This section reports density of states near the Fermi level and work function of 9 films with (010) faces that contain silicon, computed with PBEsol in GPAW. The input structures were relaxed with PBE prior to this work.

```
crystal,crystal structure,film,DOS within 0.2 eV of the Fermi level (states/eV per atom),work function (eV)
TiSi(010),–,"8 Å, Ti at the surface",0.873,3.7
PdSi(010),Pnma,8.7 Å,0.413,4.8
Pd2SiGe(010),Pmn2_1,11.6 Å,0.482,4.7
ZrHfSi2(010),Pmc2_1,5.3 Å,1.025,4.0
TaIrSi2(010),Pmn2_1,11.2 Å,0.629,4.4
CoNiSi2(010),Pmn2_1,15.6 Å,0.582,5.0
HfTiSi2(010),Pmc2_1,15.4 Å,0.615,4.0
WSiGe(010),Pmmn,16.1 Å,0.569,4.5
Pt2SiGe(010),–,"12 Å, Ge at the surface",0.442,4.8
```

The highest density of states near the Fermi level in the table belongs to ZrHfSi2(010) (1.025 states/eV per atom), the lowest to PdSi(010) (0.413 states/eV per atom). A higher density of states near the Fermi level mostly goes with a smaller work function in this set. A counterexample is CoNiSi2(010) against Pd2SiGe(010): its density of states near the Fermi level is higher (0.582 states/eV per atom against 0.482 states/eV per atom), but its work function of 5.0 eV is larger than the 4.7 eV of Pd2SiGe(010). For the 3 crystals in the table that contain germanium, the density of states near the Fermi level averages 0.498 states/eV per atom. The remaining crystals average 0.690 states/eV per atom.